### The formation energy, Debye temperature, Poisson's ratio and volume per atom of crystals of space group Pc

This table gives the formation energy, Debye temperature, Poisson's ratio and volume per atom for 14 crystals of space group Pc. The values come from calculations with PET-OMAD-S, done in UPET 0.3.1.

\begin{tabular}{lrrrr}
\hline
crystal & formation energy (eV/atom) & elastic Debye temperature (K) & Poisson's ratio & volume per atom (Å³) \\
\hline
Mg2SiGeN4 & -1.001 & 728.5 & 0.2604 & 11.219 \\
Mg2SiSnN4 & -0.870 & 610.7 & 0.2744 & 12.248 \\
TaNbN2 & -1.294 & 609.6 & 0.2385 & 10.671 \\
VMo3C2 & -0.299 & 582.7 & 0.2846 & 11.809 \\
TaNbP2 & -1.067 & 445.9 & 0.2732 & 15.507 \\
Ta2AsP & -0.797 & 378.3 & 0.2791 & 16.268 \\
HfTiS4 & -1.388 & 334.3 & 0.2919 & 18.475 \\
TaNbSb2 & -0.127 & 304.0 & 0.2984 & 20.728 \\
AlGaSbAs & -0.227 & 287.7 & 0.2649 & 25.652 \\
Cd2Sn2AsP3 & -0.061 & 257.7 & 0.3039 & 25.813 \\
TaNbBi2 & 0.364 & 216.2 & 0.3385 & 22.414 \\
GeSeS & -0.275 & 198.3 & 0.2157 & 25.072 \\
Cd2Pb2TeSe2S & -0.452 & 129.9 & 0.3960 & 25.916 \\
Hg2BiSbAs2 & 0.070 & 111.4 & 0.3064 & 26.741 \\
\hline
\end{tabular}

- Crystals with a higher formation energy mostly have a lower Debye temperature. There are exceptions.
- Compare Mg2SiSnN4 with HfTiS4. The formation energy is higher for Mg2SiSnN4 (−0.870 eV/atom) than for HfTiS4 (−1.388 eV/atom). Still, the Debye temperature of Mg2SiSnN4 is higher, at 610.7 K against 334.3 K.
- Among the crystals, 3 contain nitrogen. Their mean formation energy is −1.055 eV/atom, against −0.387 eV/atom for the rest.